## Density of states near the Fermi level and mean nearest-neighbour distance of crystals of space group Pm-3m

We have now calculated the density of states near the Fermi level and mean nearest-neighbour distance for 11 crystals of space group Pm-3m, using WC in Quantum ESPRESSO 7.5, and the results are collected in the table.

| crystal | DOS within 0.2 eV of the Fermi level (states/eV per atom) | mean nearest-neighbour distance (Å) |
|---|---|---|
| WO | 0.79 | 2.059 |
| La3InO | 0.64 | 2.715 |
| Sc3AlO | 0.64 | 2.349 |
| VO | 0.59 | 1.940 |
| Ti3AlC | 0.59 | 2.244 |
| Sc3PbC | 0.50 | 2.442 |
| NbO | 0.38 | 2.100 |
| TaO | 0.30 | 2.101 |
| SbO | 0.23 | 2.317 |
| Ti3TaC4 | 0.22 | 2.172 |
| Zr3TaC4 | 0.21 | 2.308 |

La3InO comes out on top for mean nearest-neighbour distance with 2.715 Å, while VO sits at the bottom with 1.940 Å. Put side by side, the mean nearest-neighbour distance and density of states near the Fermi level values show no clear pattern. For VO 1.940 Å, NbO 2.100 Å, TaO 2.101 Å, with one element swapped for the next one down the group, the mean nearest-neighbour distance increases step by step.